# Table of crystals with the bcc structure with density of states near the Fermi level and net spin moment per atom

The following table holds density of states near the Fermi level and net spin moment per atom of 6 crystals with the bcc structure, as computed with PBEsol in Elk. Before these calculations, another method, PBE, relaxes the crystal structures.

| crystal | DOS within 0.2 eV of the Fermi level (states/eV per atom) | net moment per atom (μB) |
|---|---|---|
| Nd | 8.20 | 4.18 |
| Fe | 0.97 | 2.16 |
| Co | 1.53 | 1.73 |
| Mn | 2.07 | 0.76 |
| Ni | 1.79 | 0.57 |
| Ir | 1.89 | 0.48 |

Among these crystals, Nd shows the largest net spin moment per atom (4.18 μB), while Ir shows the smallest (0.48 μB). The density of states near the Fermi level does not follow the net spin moment per atom in any clear way here.